Using PBE in VASP 6.6.1, I worked out the mean nearest-neighbour distance, net spin moment per atom and density for 11 crystals of three elements, and these calculated values make up the table below. Unlike the other columns, the mean atomic mass comes straight from the formula rather than from the calculations.

| crystal | structure | mean nearest-neighbour distance (Å) | net moment per atom (μB) | density (g/cm³) | mean atomic mass (u) |
|---|---|---|---|---|---|
| Eu2TeSe | R-3m | 3.118 | 3.5 | 6.8 | 127.62 |
| Fe2Co3Au3 | Pmmm | 2.623 | 1.4 | 13.2 | 109.92 |
| Ca2NdIn | Heusler | 3.485 | 1.2 | 4.3 | 84.80 |
| CoNi2O3 | P-3m1 | 2.112 | 1.1 | 6.6 | 37.39 |
| MnNiBi2 | P-3m1 | 2.741 | 1.0 | 10.2 | 132.90 |
| ZnFe3C | Pm-3m | 2.043 | 0.8 | 7.6 | 48.99 |
| TaCoN2 | P-6m2 | 2.169 | 0.6 | 10.9 | 66.97 |
| VMnO4 | Cmmm | 1.908 | 0.6 | 4.8 | 28.31 |
| TiAl2Ni | I4/mmm | 2.641 | 0.2 | 4.7 | 40.13 |
| HfMnZn | Ama2 | 2.526 | 0.2 | 10.9 | 99.60 |
| Cd2Co2N | Cmmm | 2.165 | 0.0 | 8.5 | 71.34 |

Broadly speaking, the mean nearest-neighbour distance and the mean atomic mass rise together, though there are some exceptions. One exception concerns TiAl2Ni and Cd2Co2N. The mean nearest-neighbour distance is larger for TiAl2Ni (2.641 Å) than for Cd2Co2N (2.165 Å), while the mean atomic mass of TiAl2Ni, at 40.13 u, is lower than that of Cd2Co2N, at 71.34 u. With nearly equal mean nearest-neighbour distance, 2.623 Å for Fe2Co3Au3 and 2.641 Å for TiAl2Ni, the two crystals still have a clearly different mean atomic mass, 109.92 u and 40.13 u. Of the crystals in the table, Ca2NdIn has the largest mean nearest-neighbour distance (3.485 Å) and VMnO4 has the smallest mean nearest-neighbour distance (1.908 Å).